The volume per atom and density of states near the Fermi level in this table rest on calculations with PBE in GPAW and cover 9 crystals that contain germanium.

\begin{tabular}{lrr}
\hline
crystal & volume per atom (Å³) & DOS within 0.2 eV of the Fermi level (states/eV per atom) \\
\hline
Ru4GeC3 (R3m) & 12.9 & 0.70 \\
YCo2Ge2 (I4/mmm) & 15.9 & 0.66 \\
TiGe2 (Fddd) & 16.1 & 0.37 \\
SrRh2Ge2 (I4/mmm) & 19.5 & 0.32 \\
LaPd2Ge2 (I4/mmm) & 19.8 & 0.57 \\
NbGeSnC (Pmm2) & 20.0 & 0.59 \\
BaZrAl4Ge4 (P2/m) & 22.2 & 0.44 \\
Ta3GeSn2 (P3m1) & 23.1 & 0.79 \\
GeSn2 (fluorite) & 28.3 & 0.40 \\
\hline
\end{tabular}

- At 0.79 states/eV per atom, the density of states near the Fermi level of Ta3GeSn2 is the highest in the table. The lowest density of states near the Fermi level belongs to SrRh2Ge2, with 0.32 states/eV per atom.
- The volume per atom and the density of states near the Fermi level show no clear relation in this table.
- Compare YCo2Ge2 and TiGe2. Their volumes per atom almost agree, 15.9 Å³ against 16.1 Å³, but their densities of states near the Fermi level differ clearly, 0.66 states/eV per atom against 0.37 states/eV per atom.

PBE usually gives volumes slightly larger than measured, and so densities slightly too low.